Comparison of minimum direct gaps across crystals of three elements

The values of minimum direct gaps shown here for 16 crystals of three elements come from PBE calculations carried out in CP2K 2026.2. Structures were not relaxed in these runs but taken from a prior relaxation with PBEsol. The mean atomic mass is not a calculated result. It follows directly from the chemical formula.

```
crystal    structure  minimum direct gap (eV)  mean atomic mass (u)
MgSc2O4       spinel                      3.9                  25.5
ZnAl2O4       spinel                      4.1                  26.2
TiWO5             Pm                      1.5                  44.5
HfSnO4        I4_1/a                      3.2                  60.2
Ti3GeO8        P-4m2                      2.4                  28.7
Zr3SiO8         P2/m                      2.6                  35.8
Al5Ga3N8          Cm                      3.4                  28.5
MgZnO2         P-4m2                      1.9                  30.4
MgSc2Se4      spinel                      1.0                  61.4
InHO2         Pmn2_1                      2.0                  37.0
Ga2PbO4         Ama2                      3.5                  58.7
MgCd3O4           Pm                      0.3                  53.2
AlBN2         Pmc2_1                      4.7                  16.5
Ta3AgO8         Pmmn                      1.6                  64.9
Al2Ga3Sb5        R3m                      0.3                  87.2
Hf3GeO8         Pmm2                      2.1                  61.3
```

On the whole, crystals with a larger minimum direct gap have a lower mean atomic mass, though the trend is not strict. This does not hold for HfSnO4 and MgZnO2. The minimum direct gap of HfSnO4 is larger (3.2 eV against 1.9 eV), but its mean atomic mass of 60.2 u is higher than the 30.4 u of MgZnO2. Likewise, Ga2PbO4 and Ti3GeO8 do not follow the trend. The minimum direct gap of Ga2PbO4 is larger, at 3.5 eV against 2.4 eV for Ti3GeO8, yet the mean atomic mass of Ga2PbO4, 58.7 u, is higher than that of Ti3GeO8, 28.7 u.